None of the numbers below were measured. The outward shift of the neighbours and maximum shift of a host atom of these 9 point defects in crystals that contain indium were calculated with PBEsol in SIESTA.

| crystal | crystal structure | defect | mean outward shift of neighbours (Å) | max. shift of a host atom (Å) |
|---|---|---|---|---|
| ScInAu2O4 | P-3m1 | O vacancy (next to 1 Au and 3 Sc), cell of 31 atoms | -0.18 | 0.791 |
| InBr | Cmcm | Br vacancy, cell of 23 atoms | -0.24 | 0.782 |
| In5SbP4 | I-4 | In vacancy (next to 4 P), cell of 29 atoms | -0.26 | 0.263 |
| AlGaIn2Sb4 | P-4m2 | Ga-on-Sb antisite (next to 2 Ga and 2 In), cell of 32 atoms | -0.15 | 0.211 |
| GaIn2As2N | P3m1 | In-on-Ga antisite, cell of 24 atoms | 0.15 | 0.150 |
| Mg5In | P-62m | Mg vacancy (next to 3 In and 9 Mg), cell of 35 atoms | -0.04 | 0.090 |
| LiInO | P4/mmm | In-on-Li antisite, −1.5% biaxial strain in the (001) plane, cell of 24 atoms | 0.05 | 0.075 |
| In2Ni3S2 | R-3m | Ni-on-In antisite (6-fold site), cell of 28 atoms | -0.01 | 0.066 |
| Zr3AlIn2 | P4/mmm | Al-on-Zr antisite (next to 8 In and 4 Zr), cell of 24 atoms | -0.01 | 0.033 |

No crystal in the table exceeds the outward shift of the neighbours of the In-on-Ga antisite in GaIn2As2N, at 0.15 Å, and none falls below that of the In vacancy in In5SbP4, at -0.26 Å. The maximum shift of a host atom generally moves against the outward shift of the neighbours. Crystals with a larger outward shift of the neighbours mostly show a smaller maximum shift of a host atom, even if not all of them do. Compare the In-on-Ga antisite in GaIn2As2N with the Ni-on-In antisite in In2Ni3S2. The In-on-Ga antisite in GaIn2As2N has a larger outward shift of the neighbours, 0.15 Å against -0.01 Å, and still its maximum shift of a host atom, at 0.150 Å, is larger than that of the Ni-on-In antisite in In2Ni3S2, at 0.066 Å.